**Films with (11-20) faces: surface energy, band gap, work function and mean nearest-neighbour distance**

All values in the table are calculated results: the surface energy, band gap, work function and mean nearest-neighbour distance of 14 films with (11-20) faces, obtained with PBE in VASP.

```
crystal          crystal structure    film  surface energy (J/m²)  band gap (eV)  work function (eV)  mean nearest-neighbour distance (Å)
Hg(11-20)                   P6/mmm  11.2 Å                    0.1            0.0               4.048                                 3.29
PdTe(11-20)              NiAs type   8.4 Å                    0.4            0.0               4.746                                 2.71
Pb2SeS(11-20)                 R-3m   6.5 Å                    0.5            0.0               4.326                                 2.94
MnCrTe2(11-20)               P-3m1   6.3 Å                    0.5            0.0               4.310                                 2.71
CoAg(11-20)                WC type   9.5 Å                    0.8            0.0               4.224                                 2.49
CaAl2Si2(11-20)              P-3m1   6.2 Å                    0.9            0.0               4.134                                 2.59
AlCu(11-20)                   R-3m   7.0 Å                    1.1            0.0               4.427                                 2.56
LuAuGe(11-20)               P6_3mc   4.4 Å                    1.1            0.0               4.174                                 2.77
CoIrSi4(11-20)                R-3m   7.8 Å                    1.5            0.0               4.867                                 2.32
FePd(11-20)                   R-3m   5.4 Å                    1.6            0.0               4.405                                 2.52
Zr(11-20)                      hcp   4.8 Å                    1.6            0.0               3.245                                 3.02
GaAlN2(11-20)                 R-3m   5.9 Å                    2.1            0.0               4.716                                 1.93
CoRh(11-20)                WC type   5.3 Å                    2.3            0.0               4.536                                 2.47
ZrTiC2(11-20)                 R-3m   8.0 Å                    3.2            0.0               3.702                                 2.16
```

Of all the crystals in the table, Hg(11-20) has the largest mean nearest-neighbour distance (3.29 Å) and GaAlN2(11-20) the smallest (1.93 Å). In general, the mean nearest-neighbour distance goes down as the surface energy goes up, although not in every case. Zr(11-20) and CoAg(11-20) depart from this pattern. The surface energy is higher for Zr(11-20) (1.6 J/m²) than for CoAg(11-20) (0.8 J/m²), yet the mean nearest-neighbour distance of Zr(11-20), at 3.02 Å, is larger than the 2.49 Å found for CoAg(11-20).